### Calculated mean nearest-neighbour distance, formation energy and density of crystals of three elements

We computed the mean nearest-neighbour distance, formation energy and density of 11 crystals of three elements with PBEsol in VASP 6.6.1. The values are listed below.

```
crystal,mean nearest-neighbour distance (Å),formation energy (eV/atom),density (g/cm³)
ThZn4C4 (I4/m),2.10,0.7453,7.9
CuAuBi (P4/nmm),2.70,0.0552,13.4
MoGeO5 (Pmn2_1),1.84,-1.6909,4.8
RuAsN (Pmn2_1),1.97,0.0034,8.5
LaWAs3 (R-3c),2.60,-0.3639,8.2
Li2ZnPt (P4/mmm),2.50,-0.3349,8.5
LuW6Sn6 (P6/mmm),2.85,0.1245,13.3
Si2SeS3 (C2),2.17,-0.5950,2.8
Fe4Co3Ni (Cmmm),2.42,0.0099,8.7
CdCu7O8 (P3m1),1.93,-0.5089,6.1
Si3Sn3N8 (Pm),1.82,-0.4214,5.0
```

Among the crystals in the table, ThZn4C4 has the highest formation energy (0.7453 eV/atom) and MoGeO5 has the lowest formation energy (-1.6909 eV/atom). Looking down the table, one sees that the density mostly follows the formation energy: crystals with a higher formation energy usually have a higher density. ThZn4C4 is an exception to this trend: its formation energy is higher than that of Fe4Co3Ni (0.7453 eV/atom against 0.0099 eV/atom), yet its density is lower (7.9 g/cm³ against 8.7 g/cm³).